**Calculated shear modulus and Debye temperature of crystals that contain gallium**

The following table gives shear modulus and Debye temperature for 14 crystals that contain gallium. These are calculated values, obtained with CP2K 2026.2 at the LDA level.

```
crystal	shear modulus (GPa)	elastic Debye temperature (K)
AlGaIn2Bi2As2 (Pmm2)	25.5	215.55
GaIn2Sb3 (P3m1)	24.9	217.39
GaIn3Sb2As2 (Pmm2)	25.5	227.57
GaInSbAs (Pmm2)	29.9	250.59
Ga3InSb3As (Cm)	31.6	257.10
GaInAsN (Cm)	29.3	278.43
GaCuTeS (Cc)	33.9	293.35
GaInAsP (Pmm2)	38.6	317.43
AlGaIn2S6 (R3)	33.6	341.85
AlGa2InS6 (R3)	34.3	358.44
Ga4As3P (P-43m)	48.5	364.00
Ga3InP4 (P-43m)	48.6	397.04
Ga3InAsN3 (Cm)	59.1	418.20
Sc2AlGaO6 (Cm)	68.0	595.43
```

At the top of the range for shear modulus is Sc2AlGaO6, with 68.0 GPa. At the bottom is GaIn2Sb3, with 24.9 GPa. Crystals whose Debye temperature is higher mostly show a higher shear modulus as well. This does not hold for every pair. GaIn2Sb3 has the higher Debye temperature (217.39 K against 215.55 K for AlGaIn2Bi2As2), yet its shear modulus is lower: 24.9 GPa against 25.5 GPa.